For 7 crystals of space group Cm that contain carbon we calculated the density, lattice parameter c and Young's modulus with PBE in the unnamed plane-wave code, and the results are gathered in the table below.

| crystal | density (g/cm³) | c (Å) | Young's modulus (GPa) |
|---|---|---|---|
| Si5Sn2C | 3.932 | 5.3663 | 62.2 |
| Si2GeSn3C6 | 5.635 | 5.8721 | 267.4 |
| Si2SnC3 | 4.728 | 5.6761 | 317.1 |
| Si6GeSn2C3 | 4.047 | 6.4086 | 168.3 |
| Si10SnC | 2.913 | 6.3222 | 140.4 |
| SiGe2Sn3C6 | 5.943 | 5.9137 | 259.5 |
| Si6Ge2SnC3 | 3.844 | 6.3298 | 174.9 |

There is a general tendency for the Young's modulus to be higher in crystals whose density is higher, with some exceptions. The tendency does not hold for SiGe2Sn3C6 and Si2SnC3. Although the density of SiGe2Sn3C6 is higher (5.943 g/cm³ against 4.728 g/cm³), its Young's modulus is lower than that of Si2SnC3 (259.5 GPa against 317.1 GPa). Of all the crystals in the table, Si2SnC3 has the highest Young's modulus at 317.1 GPa, while Si5Sn2C has the lowest at 62.2 GPa.